The elastic constant C44, longitudinal speed of sound, shear modulus and transverse speed of sound in this table came from PET-MAD-S 1.6 calculations run in UPET, one for each of the 7 crystals that contain platinum.

| crystal | structure | C44 (GPa) | longitudinal speed of sound (km/s) | shear modulus (GPa) | transverse speed of sound (km/s) |
|---|---|---|---|---|---|
| Sr2AgPt | R3m | 12.1 | 3.08 | 13.6 | 1.552 |
| InPt7 | Fm-3m | 56.0 | 3.70 | 46.7 | 1.546 |
| Cd3PtTeSe3 | P4/mmm | 18.2 | 3.68 | 27.4 | 1.833 |
| BaPtPb | P2_13 | 11.2 | 2.54 | 11.1 | 1.097 |
| TiNbPtRu | P4mm | 72.2 | 4.76 | 56.7 | 2.208 |
| Pt3Sn | Cu3Au type | 66.7 | 3.67 | 48.7 | 1.643 |
| YPt3 | Cu3Au type | 77.8 | 3.91 | 68.9 | 2.065 |

Of all the crystals, YPt3 had the highest shear modulus, 68.9 GPa, and BaPtPb had the lowest shear modulus, 11.1 GPa. In this table the order by elastic constant C44 and the order by shear modulus were one and the same.